### Mean nearest-neighbour distance, static permittivity, birefringence and electronic permittivity of crystals that contain nitrogen

In this section we look at 15 crystals that contain nitrogen, whose mean nearest-neighbour distance, static permittivity, birefringence and electronic permittivity were calculated with r2SCAN+D4 in the unnamed plane-wave code and are given in the table below.

| crystal | structure | mean nearest-neighbour distance (Å) | static relative permittivity | birefringence, extraordinary less ordinary index | electronic relative permittivity |
|---|---|---|---|---|---|
| AlN | zinc blende | 1.89 | 8 | 0.0000 | 4.24 |
| AlN | P6_3/mmc | 1.90 | 19 | 0.0916 | 4.29 |
| GaN | zinc blende | 1.94 | 10 | 0.0000 | 5.46 |
| Ga4CN2O | I-42m | 1.95 | 11 | -0.0015 | 5.74 |
| LiH2N | I-4 | 1.28 | 6 | 0.0133 | 2.61 |
| MgBe2N2 | P-3m1 | 1.85 | 11 | 0.0599 | 4.36 |
| SiBPN4 | R3 | 1.49 | 6 | -0.0178 | 3.55 |
| GaN | wurtzite | 1.94 | 10 | 0.0344 | 5.38 |
| Zn2GaPN4 | I-4 | 1.78 | 10 | -0.0129 | 5.10 |
| CuBC4N4 | P-43m | 1.27 | 3 | 0.0000 | 3.14 |
| Li4HN | I4_1/a | 1.93 | 11 | -0.1345 | 4.60 |
| AlN | wurtzite | 1.88 | 8 | 0.0472 | 4.19 |
| Al4CN2O | I-42m | 1.90 | 9 | -0.0142 | 4.61 |
| Al3InN4 | P-43m | 1.93 | 9 | 0.0000 | 4.86 |
| SiC2N4 | Pn-3m | 1.27 | 4 | 0.0000 | 2.47 |

We can see a general tendency here: where the mean nearest-neighbour distance is larger, the electronic permittivity is mostly higher as well. The tendency does not hold for AlN (P6_3/mmc) and Zn2GaPN4. With a larger mean nearest-neighbour distance (1.90 Å against 1.78 Å), AlN (P6_3/mmc) still has a lower electronic permittivity (4.29 against 5.10).